### Results on volume per atom and density for crystals of three elements

The table below lists the volume per atom and density of 20 crystals of three elements, as calculated with EAM in LAMMPS 22 Jul 2025. It should be stated that the mean atomic mass follows from the formula alone and is not a calculated quantity.

```
crystal       structure  mean atomic mass (u)  volume per atom (Å³)  density (g/cm³)
CoNiPt2          P4/mmm                126.95                  12.8            16.53
Pd3Pt5Mo4            C2                139.87                  15.4            15.04
Fe2Ni3Pt3          Pmmm                109.13                  12.1            14.93
NiPd2Pt             R3m                116.65                  14.0            13.83
Co3Ni2Pt2        I4/mmm                 97.76                  11.9            13.62
NiCu8Pt3           Pmmm                 96.03                  11.8            13.55
Co6WMo           P4/mmm                 79.17                  12.3            10.72
Al4NiPt3             R3                 93.98                  14.8            10.53
TaAlCu             Amm2                 90.49                  15.2             9.88
AlCuAg4              Pm                 87.00                  16.2             8.92
CoNiCu2            P2/m                 61.18                  11.5             8.82
FeCo2Ni             R3m                 58.10                  11.2             8.64
Fe3Co4Ni5          Pmmm                 58.06                  11.2             8.63
Fe2Co2Ni           C2/m                 57.65                  11.2             8.51
Fe4CoNi3            R3m                 57.30                  11.3             8.44
Zr3AlCo8            R3m                 64.34                  13.7             7.80
TiCu2Ag           F-43m                 70.71                  15.2             7.72
AlCoNi     half-Heusler                 48.20                  13.3             6.02
Al2CuAg            P4mm                 56.34                  15.6             5.98
Ti3Al2Cu           P2/m                 43.52                  16.4             4.40
```

The values of volume per atom and density do not appear to be related in any systematic way here. The density is obtained as the mean atomic mass divided by the volume per atom. With the mass in u and the volume in Å³, the quotient is multiplied by 1.6605 to give g/cm³. For the 12 entries that contain nickel, the mean volume per atom amounts to 12.3 Å³, as against 15.0 Å³ for the remainder.